Crystals with the half-Heusler structure: lattice parameter a, maximum zone-centre phonon frequency without LO shift and elastic constant C12

We calculated the lattice parameter a, maximum zone-centre phonon frequency without LO shift and elastic constant C12 of 6 crystals with the half-Heusler structure. The method was MACE-MPA-0, and the program was MACE 0.3.16. The mean atomic mass is derived from the formula of each crystal. It is not an output of the calculations.

```json
[
  {"crystal": "LiAlGe", "a (Å)": 5.99, "mean atomic mass (u)": 36, "max. phonon at Γ, no LO shift (cm⁻¹)": 310, "C12 (GPa)": 36.51},
  {"crystal": "AuSiAs", "a (Å)": 6.23, "mean atomic mass (u)": 100, "max. phonon at Γ, no LO shift (cm⁻¹)": 154, "C12 (GPa)": 84.76},
  {"crystal": "TiNiSi", "a (Å)": 5.58, "mean atomic mass (u)": 45, "max. phonon at Γ, no LO shift (cm⁻¹)": 316, "C12 (GPa)": 102.55},
  {"crystal": "TiMoSi", "a (Å)": 5.91, "mean atomic mass (u)": 57, "max. phonon at Γ, no LO shift (cm⁻¹)": 253, "C12 (GPa)": 126.94},
  {"crystal": "NiMoSi", "a (Å)": 5.59, "mean atomic mass (u)": 61, "max. phonon at Γ, no LO shift (cm⁻¹)": 242, "C12 (GPa)": 161.62},
  {"crystal": "TaPtSi", "a (Å)": 5.96, "mean atomic mass (u)": 135, "max. phonon at Γ, no LO shift (cm⁻¹)": 236, "C12 (GPa)": 225.99}
]
```

Crystals with a higher mean atomic mass tend to have a higher elastic constant C12. The trend is not strict. AuSiAs and TiMoSi run against this trend. AuSiAs has the higher mean atomic mass (100 u against 57 u). Yet its elastic constant C12 is lower, at 84.76 GPa against 126.94 GPa.